Here are 14 crystals that contain strontium with their density of states near the Fermi level, density and band gap. The values come from PBEsol calculations run in VASP.

```json
[
  {"crystal": "BaSrTa2O6", "structure": "P4/mmm", "DOS within 0.2 eV of the Fermi level (states/eV per atom)": 0.24, "density (g/cm³)": 8.5, "band gap (eV)": 0.0},
  {"crystal": "Sr2Hg", "structure": "I4/mmm", "DOS within 0.2 eV of the Fermi level (states/eV per atom)": 0.79, "density (g/cm³)": 5.6, "band gap (eV)": 0.0},
  {"crystal": "SrFe2Bi2", "structure": "I4/mmm", "DOS within 0.2 eV of the Fermi level (states/eV per atom)": 0.51, "density (g/cm³)": 8.8, "band gap (eV)": 0.0},
  {"crystal": "SrGa2Cd2", "structure": "I4/mmm", "DOS within 0.2 eV of the Fermi level (states/eV per atom)": 0.35, "density (g/cm³)": 6.6, "band gap (eV)": 0.0},
  {"crystal": "Sr2CuWO6", "structure": "Fm-3m", "DOS within 0.2 eV of the Fermi level (states/eV per atom)": 0.19, "density (g/cm³)": 7.0, "band gap (eV)": 0.0},
  {"crystal": "Sr2ZrTiSe6", "structure": "P4/mmm", "DOS within 0.2 eV of the Fermi level (states/eV per atom)": 0.27, "density (g/cm³)": 5.0, "band gap (eV)": 0.0},
  {"crystal": "SrNi5", "structure": "P6/mmm", "DOS within 0.2 eV of the Fermi level (states/eV per atom)": 1.25, "density (g/cm³)": 7.6, "band gap (eV)": 0.0},
  {"crystal": "SrZnRuO4", "structure": "I4mm", "DOS within 0.2 eV of the Fermi level (states/eV per atom)": 0.46, "density (g/cm³)": 6.0, "band gap (eV)": 0.0},
  {"crystal": "SrSi2Sn2", "structure": "P-3m1", "DOS within 0.2 eV of the Fermi level (states/eV per atom)": 0.26, "density (g/cm³)": 4.9, "band gap (eV)": 0.0},
  {"crystal": "SrNiWAs2", "structure": "I-4m2", "DOS within 0.2 eV of the Fermi level (states/eV per atom)": 0.77, "density (g/cm³)": 8.1, "band gap (eV)": 0.0},
  {"crystal": "SrZn2As2", "structure": "P4/nmm", "DOS within 0.2 eV of the Fermi level (states/eV per atom)": 0.26, "density (g/cm³)": 5.9, "band gap (eV)": 0.0},
  {"crystal": "SrCaW2O6", "structure": "P4/mmm", "DOS within 0.2 eV of the Fermi level (states/eV per atom)": 0.31, "density (g/cm³)": 7.9, "band gap (eV)": 0.0},
  {"crystal": "Sr2Zn4InTl", "structure": "R-3m", "DOS within 0.2 eV of the Fermi level (states/eV per atom)": 0.35, "density (g/cm³)": 7.1, "band gap (eV)": 0.0},
  {"crystal": "Sr2Ag2SiGe", "structure": "Pmm2", "DOS within 0.2 eV of the Fermi level (states/eV per atom)": 0.38, "density (g/cm³)": 5.8, "band gap (eV)": 0.0}
]
```

The density runs from 4.9 g/cm³ for SrSi2Sn2 up to 8.8 g/cm³ for SrFe2Bi2. Density and density of states near the Fermi level don't follow each other in any obvious way here. The 3 crystals that contain tungsten have a mean density of 7.7 g/cm³, the others one of 6.5 g/cm³.